## The density and volume per atom of crystals that contain sulfur

For 9 crystals that contain sulfur, the following table gives the density and volume per atom as calculated with LDA+SOC in the unnamed plane-wave code. We did not calculate the mean atomic mass. It is simply worked out from the chemical formula.

| crystal | mean atomic mass (u) | density (g/cm³) | volume per atom (Å³) |
|---|---|---|---|
| ZrSeS (P6_3mc) | 67.4 | 5.07 | 22.10 |
| SnSeS (P6_3mc) | 76.6 | 5.78 | 22.01 |
| ZrHfSe2S2 (P3m1) | 82.0 | 6.14 | 22.17 |
| TiPtSe2S2 (P2/m) | 77.5 | 6.74 | 19.11 |
| ZrPtSe2S2 (P2/m) | 84.7 | 6.81 | 20.67 |
| PtSnSe2S2 (P2/m) | 89.3 | 7.10 | 20.89 |
| HfSeS (P6_3mc) | 96.5 | 7.35 | 21.81 |
| HfPtSe2S2 (P2/m) | 99.3 | 7.94 | 20.76 |
| WSeS (P6_3mc) | 98.3 | 8.94 | 18.25 |

Looking down the volume per atom column, the largest value belongs to ZrHfSe2S2 (22.17 Å³) and the smallest to WSeS (18.25 Å³). The density and the volume per atom mostly pull in opposite directions here: a higher density usually comes with a smaller volume per atom. HfSeS goes against this: its density is higher than that of TiPtSe2S2 (7.35 g/cm³ against 6.74 g/cm³), yet its volume per atom is larger (21.81 Å³ against 19.11 Å³). Why is HfSeS denser than TiPtSe2S2 when it has the larger volume per atom? Its atoms weigh more on average, 96.5 u against 77.5 u. Density is the mean atomic mass divided by the volume per atom, and the difference in mass is large enough to outweigh the difference in volume. With only one element changing down its group, the volume per atom climbs steadily: TiPtSe2S2 19.11 Å³, ZrPtSe2S2 20.67 Å³, HfPtSe2S2 20.76 Å³.